Calculations with the unnamed code at the rVV10 level supply the density and band gap of the 8 crystals that contain silicon assembled in the table.

```
crystal            density (g/cm³)  band gap (eV)
ZnSi4PbN2 (P-6m2)             5.02            0.0
Zr3SiS8 (P-3m1)               3.51            0.0
ZrSiS4 (P2/m)                 3.27            0.0
ZrSi3S8 (P2/m)                3.02            0.0
ZrSi3S8 (P-3m1)               3.01            0.3
ZrSi3S8 (C2/m)                2.99            0.2
SiS2 (CdI2 type)              2.74            1.3
SiH9C3Cl (P2_1/m)             1.21            5.6
```

Those 5 crystals in the table that contain zirconium show a mean band gap of 0.1 eV, the rest one of 2.3 eV. On the whole, the band gap and the density move in opposite directions: where the band gap is larger, the density is usually lower. One pair that goes against it is ZrSi3S8 (P-3m1) and ZrSi3S8 (C2/m). Although ZrSi3S8 (P-3m1) has the larger band gap, 0.3 eV compared with 0.2 eV, its density of 3.01 g/cm³ is higher than the 2.99 g/cm³ of ZrSi3S8 (C2/m).